**Calculated defect formation energy and maximum shift of a host atom for hydrogen interstitials**

Calculations with PET-OMat-S in UPET 0.3.1 give the defect formation energy and maximum shift of a host atom of the 8 hydrogen interstitials shown in the table.

```
crystal   crystal structure                            defect  defect formation energy (eV)  max. shift of a host atom (Å)
Nb                      bcc  H interstitial, cell of 33 atoms                          −0.4                          0.076
Ta                      bcc  H interstitial, cell of 33 atoms                          −0.3                          0.069
WSiC2                P6_3mc  H interstitial, cell of 33 atoms                          −0.1                          0.041
WMo3                 P4/mmm  H interstitial, cell of 33 atoms                           0.5                          0.082
Mo3Si                 Pm-3n  H interstitial, cell of 33 atoms                           1.0                          0.085
Sr3AsCl3              Pm-3m  H interstitial, cell of 29 atoms                           1.1                          0.090
Ga3AlAs4              P-43m  H interstitial, cell of 65 atoms                           1.1                          0.509
Na5BrCl4               R-3m  H interstitial, cell of 31 atoms                           2.4                          0.154
```

A higher defect formation energy mostly goes with a larger maximum shift of a host atom in this table. The trend does not hold for every pair. The H interstitial in WSiC2 has the higher defect formation energy (−0.1 eV against −0.4 eV), yet its maximum shift of a host atom is smaller than that of the H interstitial in Nb (0.041 Å against 0.076 Å). Reading down the maximum shift of a host atom column, the largest value is that of the H interstitial in Ga3AlAs4, 0.509 Å, and the smallest value is that of the H interstitial in WSiC2, 0.041 Å.

The defects carry no charge. Atoms added or removed are exchanged with the pure elements.